The table below lists density of states near the Fermi level and change in volume per atom for 15 point defects in crystals that contain germanium, calculated with LDA in CP2K.

| crystal | crystal structure | defect | DOS within 0.4 eV of the Fermi level (states/eV per atom) | change in volume (%) |
|---|---|---|---|---|
| Si4Ge3C | R3m | 25% In | 0.183 | 6.368 |
| Si3Ge2SnC2 | Pm | 12.5% P | 0.106 | 3.440 |
| Si2GeC | P3m1 | 25% B | 0.155 | 2.085 |
| Si4GeSn3 | R3m | 25% Al | 0.195 | 2.003 |
| Si3Ge5Sn3C | P3m1 | 20% Al | 0.173 | 1.420 |
| SiGe5Sn2 | R3m | 12.5% Bi | 0.120 | 1.228 |
| Si5Ge3C2 | R3m | B-doped, cell of 30 atoms | 0.126 | 0.832 |
| SiGe2Pb | P-4m2 | As-doped, cell of 32 atoms | 0.147 | 0.464 |
| Si3Ge3Sn2 | R3m | 8.33% Ga | 0.096 | -0.083 |
| SiGe3Sn2 | P3m1 | 25% In | 0.166 | -0.100 |
| Si3GeC2 | I-4m2 | P-doped, cell of 30 atoms | 0.138 | -0.295 |
| LaCu2Ge2 | I4/mmm | 10% Si | 0.252 | -0.534 |
| GeSn3C2 | P6_3mc | 5.56% Ga | 0.140 | -1.529 |
| Ge | diamond | B-doped, cell of 32 atoms | 0.136 | -3.063 |
| Ge2Sn | P3m1 | B-doped, cell of 24 atoms | 0.121 | -3.866 |

Knowing change in volume per atom gives no clear indication of density of states near the Fermi level for these crystals. LaCu2Ge2 with 10% Si has the highest density of states near the Fermi level, 0.252 states/eV per atom, and Si3Ge3Sn2 with 8.33% Ga the lowest, 0.096 states/eV per atom.